Listed here are the formation energy and density of states near the Fermi level of 12 crystals that contain ruthenium, as obtained from PBE calculations run in GPAW. Unlike the other columns, the mean atomic mass is taken from the formula, not from the calculations.

```
crystal             formation energy (eV/atom)  DOS within 0.2 eV of the Fermi level (states/eV per atom)  mean atomic mass (u)
Sr2NbRuO6 (P4/mmm)                       -2.39                                                       0.25                    47
LaTiRu2O6 (R3)                           -1.96                                                       0.56                    48
Al3NiRu2 (P-3m1)                         -0.69                                                       0.24                    57
LaAlRu (Imma)                            -0.43                                                       0.68                    89
Al6Ni2Ru (P-3m1)                         -0.39                                                       0.51                    42
TiRuC (P-62m)                            -0.30                                                       0.63                    54
AlInCoRu (P4mm)                          -0.21                                                       0.74                    75
AgRuSO (R3m)                             -0.18                                                       0.50                    64
TaRuCN (P4/mmm)                          -0.02                                                       0.68                    77
Rh2Ru3 (C2/m)                             0.01                                                       1.05                   102
CoRhRu (Imm2)                             0.09                                                       1.24                    88
CuRu2 (P4/mmm)                            1.07                                                       1.54                    89
```

There is a tendency for the formation energy to be higher when the density of states near the Fermi level is higher. The tendency does not hold for LaAlRu and AgRuSO. With 0.68 states/eV per atom against 0.50 states/eV per atom, LaAlRu has the higher density of states near the Fermi level, but with -0.43 eV/atom against -0.18 eV/atom, its formation energy is lower.